Crystals that contain magnesium, with computed band gap, mean nearest-neighbour distance, effective hole mass and density

Listed below are the band gap, mean nearest-neighbour distance, effective hole mass and density of 6 crystals that contain magnesium. None of the values is taken from experiment: each was calculated with PBEsol+D3(BJ), with VASP 6.6.1 used for the runs.

```
crystal	band gap (eV)	mean nearest-neighbour distance (Å)	hole mass (mₑ)	density (g/cm³)
MgGeAsP (I2_12_12_1)	1.135	2.40	0.2	3.716
MgCdHgTe3 (P3m1)	0.383	2.77	0.1	6.072
Mg3ZnSi2O8 (R-3m)	3.765	1.78	1.4	4.105
Mg2ZnCdSeS3 (Cm)	2.076	2.38	0.5	3.730
Mg2AsN3 (Cmc2_1)	2.724	1.87	1.3	3.886
Mg5TeSe4 (I-4m2)	1.916	2.57	0.7	3.530
```

On the whole, a larger band gap is accompanied by a smaller mean nearest-neighbour distance, though some exceptions occur. If Mg5TeSe4 is compared with MgGeAsP, the tendency is seen to be reversed. The band gap of Mg5TeSe4 (1.916 eV) is larger than that of MgGeAsP (1.135 eV), whereas its mean nearest-neighbour distance (2.57 Å) is larger than that of MgGeAsP (2.40 Å). The mean nearest-neighbour distance ranges from 1.78 Å for Mg3ZnSi2O8 to 2.77 Å for MgCdHgTe3.